## Calculated Poisson's ratio, volume per atom, longitudinal speed of sound and shear modulus for crystals of space group P3m1

This table gives calculated values of the Poisson's ratio, volume per atom, longitudinal speed of sound and shear modulus for 14 crystals of space group P3m1. All calculations were carried out with PET-OMAD-S in UPET 0.3.1.

| crystal | Poisson's ratio | volume per atom (Å³) | longitudinal speed of sound (km/s) | shear modulus (GPa) |
|---|---|---|---|---|
| Si7Ge | 0.2557 | 20.3 | 7.320 | 48 |
| TiMoSiGe | 0.3009 | 15.2 | 5.929 | 67 |
| TiTa2MoC2 | 0.3219 | 13.0 | 5.431 | 87 |
| AgGaS2 | 0.4250 | 18.4 | 4.238 | 13 |
| HfTiTaN3 | 0.2920 | 10.4 | 6.217 | 136 |
| Zn2CdHgS4 | 0.3446 | 22.0 | 4.209 | 22 |
| HgCdSe2 | 0.3787 | 28.5 | 3.156 | 13 |
| HfWC | 0.3004 | 13.8 | 4.879 | 102 |
| ZrHf2MoN4 | 0.2849 | 11.4 | 6.246 | 129 |
| B2PN | 0.1988 | 8.7 | 11.587 | 161 |
| Al5GaPN5 | 0.2776 | 11.8 | 8.754 | 85 |
| SrGaGeH | 0.2251 | 18.5 | 4.239 | 33 |
| Hf2TiC2N | 0.2090 | 11.2 | 6.565 | 173 |
| ZnHgSeS | 0.3416 | 23.7 | 3.601 | 21 |

If the crystals are compared in pairs, the one with the higher Poisson's ratio usually has the lower longitudinal speed of sound. Compare HfTiTaN3 with SrGaGeH: HfTiTaN3 has the higher Poisson's ratio (0.2920 against 0.2251) but the higher longitudinal speed of sound (6.217 km/s against 4.239 km/s). A further exception is AgGaS2 compared with ZnHgSeS: AgGaS2 has the higher Poisson's ratio (0.4250 against 0.3416), yet its longitudinal speed of sound is higher (4.238 km/s against 3.601 km/s). Of the crystals in the table, B2PN has the highest longitudinal speed of sound (11.587 km/s) and HgCdSe2 the lowest longitudinal speed of sound (3.156 km/s).